This table covers density of states near the Fermi level and substitution energy for 9 point defects in crystals that contain bismuth. The numbers come from calculations. They were run in VASP with PBEsol.

| crystal | crystal structure | defect | DOS within 0.4 eV of the Fermi level (states/eV per atom) | substitution energy (eV) |
|---|---|---|---|---|
| Bi2Se | P-3m1 | Cl-doped, cell of 36 atoms | 0.5 | -0.99 |
| PtBi | NiAs type | Pb-doped, cell of 32 atoms | 0.5 | 0.04 |
| CsBi2 | cubic Laves | Mg-doped, cell of 24 atoms | 0.4 | 0.33 |
| Pt2Bi3Sb | R-3 | Cd-doped, cell of 24 atoms | 0.4 | 1.18 |
| AuSnBi | P3m1 | Al-doped, cell of 27 atoms | 0.5 | 0.21 |
| AgBiTe2 | R-3m | P-doped, cell of 28 atoms | 0.3 | 0.89 |
| PtBi2 | P31m | Ge-doped, cell of 27 atoms | 0.4 | 0.24 |
| PtBiTe | P2_13 | Se-doped, cell of 24 atoms | 0.5 | 0.07 |
| Ni2BiAs | P-6m2 | In-doped, cell of 32 atoms | 0.6 | -0.42 |

A higher substitution energy mostly goes with a lower density of states near the Fermi level. The link is not strict. Not every pair fits. Cd-doped Pt2Bi3Sb has the higher substitution energy, 1.18 eV compared with 0.89 eV for P-doped AgBiTe2. Its density of states near the Fermi level, 0.4 states/eV per atom, is higher than the 0.3 states/eV per atom of P-doped AgBiTe2. The defect energies are for neutral defects. The reference for exchanged atoms is the pure elements.